## The substitution energy, change in volume per atom and distance to the site's neighbours of point defects in crystals that contain phosphorus

The following data cover 10 point defects in crystals that contain phosphorus. Their substitution energy, change in volume per atom and distance to the site's neighbours were calculated with PET-OMAD-S, using UPET.

| crystal | crystal structure | defect | substitution energy (eV) | change in volume (%) | mean distance to neighbours (Å) |
|---|---|---|---|---|---|
| Y2PN | R-3m | Ba-doped, cell of 28 atoms | 3.3 | 3.5 | 2.84 |
| Al3BAs2P2 | P3m1 | Zn-doped, cell of 32 atoms | -0.8 | 2.6 | 2.32 |
| In4AsP3 | P-43m | Sn-doped, cell of 32 atoms | 1.4 | 2.1 | 2.73 |
| Zn3P2 | Ia-3 | Sn-doped, cell of 40 atoms | 1.6 | 1.9 | 2.65 |
| Ta4As3P | C2 | Sb-doped, cell of 32 atoms | 1.6 | 1.4 | 2.70 |
| BP | Imm2 | Sn-doped, −1.2% biaxial strain in the (110) plane, cell of 32 atoms | 3.3 | 1.3 | 2.17 |
| In3AsP2 | P-3m1 | Se-doped, cell of 24 atoms | -1.0 | 1.2 | 2.84 |
| BaMg2P2 | P-3m1 | Ag-doped, cell of 30 atoms | 1.5 | -0.6 | 2.67 |
| Cd2AsP3 | C2 | Ag-doped, cell of 24 atoms | 0.4 | -1.1 | 2.55 |
| InP | wurtzite | Ru-doped, cell of 48 atoms | 1.6 | -1.3 | 2.26 |

Taking the 5 crystals that contain arsenic separately gives a mean substitution energy of 0.3 eV, while the remaining crystals average 2.3 eV. Within this set of crystals, the distance to the site's neighbours cannot be read off from the substitution energy.